**Single layers: net spin moment per atom and work function**

The values in the following table, the net spin moment per atom and work function of 11 single layers, were obtained from PBE calculations in GPAW.

```
crystal,net moment per atom (μB),work function (eV)
CrPt3Se8,0.187,5.585
Ta2V2Te4Se3S,0.308,5.040
VMoS4,0.096,5.978
TiNbS4,0.166,6.127
CdFeBr4,0.667,5.083
V2PtSnSe4S4,0.169,5.611
ZrVSe2S2,0.182,5.624
VRhGe2Te6,0.204,4.882
VBr3,0.500,5.593
ZrTiMoS6,0.180,5.688
MgCuCl4,0.167,6.812
```

Among these crystals, VMoS4 has the smallest net spin moment per atom, 0.096 μB, and CdFeBr4 the largest, 0.667 μB. The work function and the net spin moment per atom largely run against each other: a larger work function usually comes with a smaller net spin moment per atom.

Not every pair fits, however. Compared with VRhGe2Te6, CdFeBr4 has the larger work function, 5.083 eV against 4.882 eV, and still its net spin moment per atom of 0.667 μB is larger than the 0.204 μB of VRhGe2Te6. Another counterexample follows from comparing MgCuCl4 with VMoS4. Although the work function of MgCuCl4 is larger (6.812 eV against 5.978 eV), the net spin moment per atom of MgCuCl4 is larger, with 0.167 μB compared with 0.096 μB for VMoS4. Averaged over the 6 crystals that contain sulfur, the net spin moment per atom comes to 0.183 μB. For the remaining crystals the mean is 0.345 μB. For ZrVSe2S2 and VBr3, the work functions nearly agree at 5.624 eV and 5.593 eV, while the net spin moments per atom, 0.182 μB and 0.500 μB, are clearly apart.